# Computed work function, density of states near the Fermi level and surface energy of films that contain titanium

For each of 10 films that contain titanium, the table gives the work function, density of states near the Fermi level and surface energy as calculated with PBE in VASP 6.6.1.

```
crystal	crystal structure	film	work function (eV)	DOS within 0.2 eV of the Fermi level (states/eV per atom)	surface energy (J/m²)
Hf2TiCN2(010)	Imm2	4.5 Å	2.55	0.48	1.601
ZrTi2C3(10-10)	P-3m1	11.0 Å	3.94	0.51	3.788
ZrTiCS(11-20)	R3m	5.0 Å	3.61	0.55	1.917
Ti4Al2CN(11-20)	P-3m1	6.1 Å	3.31	0.68	2.273
TiNbO4(010)	Cmmm	6.8 Å	4.18	0.70	0.460
TiCu(101)	P4/nmm	11.1 Å	4.31	0.90	2.124
Ti2PBr(11-20)	P-6m2	10.0 Å	3.86	0.94	0.892
ZrTi2O(100)	Cmmm	9.3 Å	3.83	0.97	1.746
Ti2ZnPd(110)	P4mm	4.5 Å	4.19	1.01	1.518
TiPt8(001)	I4/mmm	7.9 Å	5.23	1.04	2.039
```

Crystals with a higher density of states near the Fermi level mostly have a larger work function as well. ZrTi2O(100) does not follow this: its density of states near the Fermi level is higher than that of TiNbO4(010) (0.97 states/eV per atom against 0.70 states/eV per atom), yet its work function is smaller (3.83 eV against 4.18 eV). Crystals that contain carbon (4 of them) average 0.56 states/eV per atom in density of states near the Fermi level, while the others average 0.93 states/eV per atom.